This table covers 11 crystals of space group Cm. Listed are density and minimum direct gap, calculated at the PBEsol level with CP2K 2026.2.

| crystal | density (g/cm³) | minimum direct gap (eV) |
|---|---|---|
| Y3Sc2AlN6 | 5.163 | 0.4 |
| Zn2Cd2SeS3 | 4.767 | 1.1 |
| ZrSn2Pb3O9 | 8.395 | 2.7 |
| Bi3AsTe5Se | 7.437 | 0.2 |
| Ta3NbN4O4 | 7.867 | 2.2 |
| ZrTi3O8 | 3.989 | 3.0 |
| Cd3HgTe4 | 6.184 | 0.1 |
| Y3Sc2GaN6 | 5.558 | 0.5 |
| Al2Ga3InAs6 | 4.724 | 0.2 |
| Y3Sc2BN6 | 4.883 | 0.6 |
| LuIn3O6 | 7.653 | 1.3 |

Values of minimum direct gap range from 0.1 eV for Cd3HgTe4 to 3.0 eV for ZrTi3O8. Knowing density gives no clear indication of minimum direct gap for these crystals. Down the group, minimum direct gap does not change in one direction: Y3Sc2BN6 0.6 eV, Y3Sc2AlN6 0.4 eV, Y3Sc2GaN6 0.5 eV. The 4 entries that contain oxygen have an average minimum direct gap of 2.3 eV, compared with 0.4 eV for all other entries.